# Crystals that contain zinc: maximum zone-centre phonon frequency without LO shift and formation energy

I calculated the maximum zone-centre phonon frequency without LO shift and formation energy of 7 crystals that contain zinc with rev-vdW-DF2, using VASP 6.6.1, and the table lists the results. I did not calculate the mean atomic mass: it follows from the formula alone.

```
crystal    structure  max. phonon at Γ, no LO shift (cm⁻¹)  formation energy (eV/atom)  mean atomic mass (u)
ZnSnO3           R3m                                 559.3                       -1.55                  46.4
ZnSnO2        P2_1/m                                 564.9                       -1.34                  54.0
ZnSnO2          P4mm                                 520.0                       -1.27                  54.0
ZnPbSeS         P3m1                                 248.9                       -0.52                  95.9
ZnTe     zinc blende                                 172.1                       -0.42                  96.5
ZnHgS2         P-3m1                                 249.0                       -0.37                  82.5
ZnSnTe2         P4mm                                 162.3                       -0.04                 109.8
```

A higher formation energy mostly goes with a higher mean atomic mass in this table. The mean atomic mass of ZnHgS2 is lower than that of ZnPbSeS (82.5 u against 95.9 u), even though ZnHgS2 has the higher formation energy (-0.37 eV/atom against -0.52 eV/atom). The highest formation energy in the table belongs to ZnSnTe2 (-0.04 eV/atom), the lowest to ZnSnO3 (-1.55 eV/atom).